**Crystals of four elements and their computed bulk modulus, elastic constant C13, minimum optical phonon frequency and density**

The bulk modulus, elastic constant C13, minimum optical phonon frequency and density shown in the table for 13 crystals of four elements are not measured but computed, using SevenNet-l3i5 as implemented in SevenNet 0.13.0.

| crystal | structure | bulk modulus (GPa) | C13 (GPa) | min. optical phonon at Γ (cm⁻¹) | density (g/cm³) |
|---|---|---|---|---|---|
| ZnCdSn2O6 | R3 | 130 | 77.05 | 97.14 | 6.7 |
| Zr4Ti4Ag3Hg | I4mm | 103 | 87.82 | 31.95 | 7.6 |
| Ti4Cr2AlSn | R-3m | 154 | 138.62 | 67.41 | 5.8 |
| CoPd2RuGe2 | P-6m2 | 211 | 147.58 | 77.58 | 10.2 |
| HfTa3C2N2 | P3m1 | 270 | 207.99 | 51.13 | 13.7 |
| InAg2BS4 | I-4 | 65 | 56.04 | 29.92 | 4.7 |
| MgZn3Cd2O6 | R3 | 110 | 84.58 | 64.69 | 5.4 |
| Si3GeSn2C4 | R3m | 142 | 92.09 | 63.89 | 5.0 |
| MgCd5Se3S3 | P3m1 | 49 | 34.41 | 23.51 | 4.6 |
| Sr2HfTiO6 | P4mm | 139 | 81.02 | -192.08 | 6.2 |
| Sr2NbPO6 | P4/mmm | 151 | 84.38 | -601.78 | 5.2 |
| La2MgGeO6 | P4/mmm | 163 | 101.42 | 44.50 | 6.5 |
| HfNbCrN3 | P3m1 | 197 | 166.28 | 84.22 | 9.7 |

Of all the crystals in the table, HfTa3C2N2 has the highest elastic constant C13, at 207.99 GPa, whereas MgCd5Se3S3 has the lowest elastic constant C13, at 34.41 GPa. If we order the crystals by elastic constant C13, we see that those with a higher elastic constant C13 mostly also have a higher bulk modulus, though not in every case. A counterexample is provided by Zr4Ti4Ag3Hg, whose elastic constant C13 of 87.82 GPa is higher than the 81.02 GPa of Sr2HfTiO6, while its bulk modulus (103 GPa) is nevertheless lower than the 139 GPa of Sr2HfTiO6. A mean elastic constant C13 of 151.76 GPa is found for the 3 crystals that contain hafnium, against 90.40 GPa for all the rest. Where a frequency in the table is negative, it should be read as an imaginary frequency. Such a mode tells us that the structure, as given here, is not stable.